Change in volume per atom, distance to the site's neighbours and maximum atomic spin moment of germanium-doped crystals

The table below lists the change in volume per atom, distance to the site's neighbours and maximum atomic spin moment of 6 germanium-doped crystals, calculated with PBEsol in VASP.

```
crystal   crystal structure                      defect  change in volume (%)  mean distance to neighbours (Å)  max. spin moment of an atom (μB)
SrMn2As2              P-3m1  Ge-doped, cell of 30 atoms                  0.20                            2.409                              2.58
Na3AsSe3                R3c  Ge-doped, cell of 28 atoms                  0.44                            2.401                              0.20
CoNiSi         half-Heusler  Ge-doped, cell of 24 atoms                  0.81                            2.334                              1.08
AlGaO3                  R32  Ge-doped, cell of 40 atoms                  1.19                            2.072                              0.31
Mg3BN3             P6_3/mmc  Ge-doped, cell of 42 atoms                  4.22                            1.894                              0.28
ScBO3                  R-3c  Ge-doped, cell of 40 atoms                  2.00                            1.800                              0.33
```

The largest distance to the site's neighbours in the table is that of Ge-doped SrMn2As2, at 2.409 Å, whereas Ge-doped ScBO3, at 1.800 Å, has the smallest. In general, a larger distance to the site's neighbours is accompanied by a smaller change in volume per atom. Not all crystals follow this pattern. The distance to the site's neighbours is larger for Ge-doped Mg3BN3 (1.894 Å) than for Ge-doped ScBO3 (1.800 Å), whereas the change in volume per atom of Ge-doped Mg3BN3 (4.22 %) is larger than that of Ge-doped ScBO3 (2.00 %).